**Computed effective electron mass, density and lattice parameter a of crystals of space group R-3**

The table summarizes the effective electron mass, density and lattice parameter a computed for 7 crystals of space group R-3, using the LDA method as implemented in GPAW. The values of the mean atomic mass are derived from the composition alone and are not results of the calculations.

| crystal | electron mass (mₑ) | mean atomic mass (u) | density (g/cm³) | a (Å) |
|---|---|---|---|---|
| MgGeS3 | 0.45 | 39 | 3.498 | 6.1285 |
| MgGeO3 | 0.35 | 29 | 5.054 | 4.9218 |
| Li2SbPO6 | 0.66 | 26 | 5.078 | 4.8326 |
| MgHfB2O6 | 1.86 | 32 | 5.623 | 4.7054 |
| HfSnO3 | 1.09 | 69 | 7.040 | 5.3364 |
| CdPtH6 | 0.36 | 39 | 7.581 | 4.4808 |
| Ba2TaBiO6 | 0.48 | 76 | 8.333 | 6.0277 |

Among the crystals listed, MgHfB2O6 exhibits the largest effective electron mass, at 1.86 mₑ, while MgGeO3 exhibits the smallest, at 0.35 mₑ. The density and the effective electron mass of the listed crystals do not appear to be correlated in any clear way.